Distance to the site's neighbours and maximum gap near the Fermi level for a set of antimony-doped crystals

Here we look at 18 antimony-doped crystals. For each one, the distance to the site's neighbours and maximum gap near the Fermi level were calculated with r2SCAN, using VASP 6.6.1.

| crystal | crystal structure | defect | mean distance to neighbours (Å) | max. gap near the Fermi level (eV) |
|---|---|---|---|---|
| SiC | P6_3mc | Sb-doped, cell of 32 atoms | 2.06 | 2.5 |
| SnO2 | – | Sb-doped, sheet, cell of 36 atoms | 2.07 | 3.0 |
| Mg2SiO4 | Cmc2_1 | Sb-doped, cell of 42 atoms | 2.09 | 2.4 |
| BP | wurtzite | Sb-doped, cell of 72 atoms | 2.16 | 1.2 |
| Zr3Si5C8 | P-4 | Sb-doped, cell of 32 atoms | 2.17 | 0.6 |
| BeTe | zinc blende | Sb-doped, cell of 32 atoms | 2.42 | 2.1 |
| Si5Ge3 | Pm | Sb-doped, cell of 32 atoms | 2.59 | 0.5 |
| Si3Ge2 | Imm2 | Sb-doped, cell of 30 atoms | 2.60 | 0.6 |
| CsAuTe | Pmma | Sb-doped, −2.4% biaxial strain in the (001) plane, cell of 24 atoms | 2.60 | 0.9 |
| SiGe | P-6m2 | Sb-doped, cell of 36 atoms | 2.61 | 0.4 |
| Si4Sn | C2/m | Sb-doped, cell of 30 atoms | 2.61 | 0.5 |
| Al4As3P | Pmm2 | Sb-doped, cell of 32 atoms | 2.61 | 1.6 |
| SiGe3 | R3m | Sb-doped, cell of 28 atoms | 2.62 | 0.5 |
| NbAg3Se4 | P-43m | Sb-doped, cell of 32 atoms | 2.72 | 1.3 |
| InAs | zinc blende | Sb-doped, cell of 32 atoms | 2.78 | 0.2 |
| Si2GeSn | Pmm2 | Sb-doped, cell of 24 atoms | 2.80 | 0.2 |
| ZrSeS | – | Sb-doped, sheet, cell of 36 atoms | 2.93 | 0.7 |
| HgTe | zinc blende | Sb-doped, cell of 32 atoms | 3.00 | 0.3 |

- The distance to the site's neighbours and the maximum gap near the Fermi level tend to move in opposite directions in this table, although not without exception.
- Compared with Sb-doped Si5Ge3, Sb-doped NbAg3Se4 has the larger distance to the site's neighbours (2.72 Å against 2.59 Å), yet its maximum gap near the Fermi level of 1.3 eV is larger than the 0.5 eV of Sb-doped Si5Ge3.
- Of the crystals in the table, Sb-doped HgTe has the largest distance to the site's neighbours, at 3.00 Å, and Sb-doped SiC has the smallest, at 2.06 Å.